## Point defects in crystals that contain copper: distance to the site's neighbours and change in volume per atom

Here we collect 6 point defects in crystals that contain copper and list their distance to the site's neighbours and change in volume per atom. All values were calculated with MACE-MPA-0, using MACE 0.3.16.

```
crystal      crystal structure                      defect  mean distance to neighbours (Å)  change in volume (%)
SrCuO2                  P4/mmm                    12.5% Sb                             2.07                   2.4
NiCu                      R-3m                    6.25% Li                             2.54                   0.3
Al3Cu                     C2/m                    3.33% Ga                             2.82                   0.2
Ti2Cu                   I4/mmm  Ta-doped, cell of 27 atoms                             2.83                   0.2
ZnCu2SnSe3S                 Cm  Br-doped, cell of 32 atoms                             2.85                   1.3
CdCuAgSiTe4                I-4                      20% Pb                             3.10                   3.1
```

The change in volume per atom and the distance to the site's neighbours of these crystals do not follow each other in any clear way.